### Calculated values for crystals of space group Cm, Young's modulus and bulk modulus

This memo covers 19 crystals of space group Cm. Their Young's modulus and bulk modulus come from SevenNet-0 calculations run in SevenNet and are given in the table that follows.

| crystal | Young's modulus (GPa) | bulk modulus (GPa) |
|---|---|---|
| Ti3Ta4C7 | 337.69 | 280 |
| AsP2N5 | 191.93 | 101 |
| Ta2Nb4C3 | 178.04 | 227 |
| VMo2Si5Ge | 172.84 | 188 |
| LaY5Al2O12 | 144.92 | 130 |
| ZrHfTi2Si8 | 122.58 | 130 |
| Mg2Zn3O5 | 112.22 | 122 |
| ZrHfTiNi3Sn3 | 90.75 | 121 |
| Sc2TaNbAgAu | 83.12 | 111 |
| Al5Ga3SbP7 | 82.22 | 76 |
| TiAu4Pt4 | 74.79 | 184 |
| Ga7As2P3N2 | 68.56 | 67 |
| AlIn2As3 | 55.60 | 49 |
| AlIn4BiP4 | 54.57 | 49 |
| Ga3InSb2P2 | 48.97 | 48 |
| NaMn2HO5 | 48.39 | 50 |
| CoNi2PtSi8 | 42.19 | 154 |
| MgCd4HgSe3S3 | 39.19 | 47 |
| Mg6Te3SeS2 | 38.09 | 40 |

The table shows a positive tendency between bulk modulus and Young's modulus. A higher bulk modulus mostly comes with a higher Young's modulus. A counterexample: TiAu4Pt4 (bulk modulus 184 GPa, Young's modulus 74.79 GPa) and AsP2N5 (bulk modulus 101 GPa, Young's modulus 191.93 GPa). The bulk modulus of TiAu4Pt4 is higher, yet its Young's modulus is lower.

Averaged over the 3 crystals that contain tantalum, the Young's modulus is 199.62 GPa, compared with 86.74 GPa for the remaining crystals. The highest Young's modulus in the table belongs to Ti3Ta4C7, and the lowest Young's modulus belongs to Mg6Te3SeS2.